For 13 crystals that contain antimony, the band gap and effective electron mass were calculated with WC in GPAW 26.7.0. The values are given below. Prior to these calculations, all structures had been relaxed with PBE. Mean atomic masses are taken from the formulas, not from the calculations.

<table>
<tr><th>crystal</th><th>structure</th><th>mean atomic mass (u)</th><th>band gap (eV)</th><th>electron mass (mₑ)</th></tr>
<tr><td>BiSbTe2Se</td><td>Cm</td><td>132.98</td><td>0.33</td><td>0.11</td></tr>
<tr><td>In2TlSbS4</td><td>I-42m</td><td>85.50</td><td>0.61</td><td>0.35</td></tr>
<tr><td>AlGaBSb3</td><td>C222_1</td><td>78.80</td><td>0.46</td><td>0.07</td></tr>
<tr><td>In3SbS4</td><td>I-43m</td><td>74.31</td><td>0.55</td><td>0.32</td></tr>
<tr><td>Al2InSbAs2</td><td>Cm</td><td>73.40</td><td>0.51</td><td>0.05</td></tr>
<tr><td>BiSbO4</td><td>Cmmm</td><td>65.79</td><td>0.76</td><td>0.37</td></tr>
<tr><td>AlGaSbP</td><td>I2_12_12_1</td><td>62.36</td><td>0.35</td><td>0.08</td></tr>
<tr><td>LuSbO4</td><td>P2_12_12</td><td>60.12</td><td>1.45</td><td>0.33</td></tr>
<tr><td>Ga8SbP7</td><td>Cm</td><td>56.02</td><td>0.37</td><td>0.08</td></tr>
<tr><td>HgSbAsO6</td><td>P312</td><td>54.81</td><td>0.46</td><td>0.17</td></tr>
<tr><td>KV2SbO8</td><td>R-3</td><td>32.56</td><td>2.52</td><td>3.03</td></tr>
<tr><td>Li2NbSbO6</td><td>R-3</td><td>32.45</td><td>2.63</td><td>0.70</td></tr>
<tr><td>KSbN2O8</td><td>R-3</td><td>26.41</td><td>2.10</td><td>0.89</td></tr>
</table>

Effective electron mass: maximum for KV2SbO8 (3.03 mₑ), minimum for Al2InSbAs2 (0.05 mₑ). A larger effective electron mass tends to go with a larger band gap, though not in every case. Against the tendency, the band gap of BiSbTe2Se is smaller than that of Al2InSbAs2 (0.33 eV against 0.51 eV), although BiSbTe2Se has the larger effective electron mass (0.11 mₑ against 0.05 mₑ). Mean effective electron mass: 0.91 mₑ for the 6 crystals that contain oxygen, 0.15 mₑ for all others.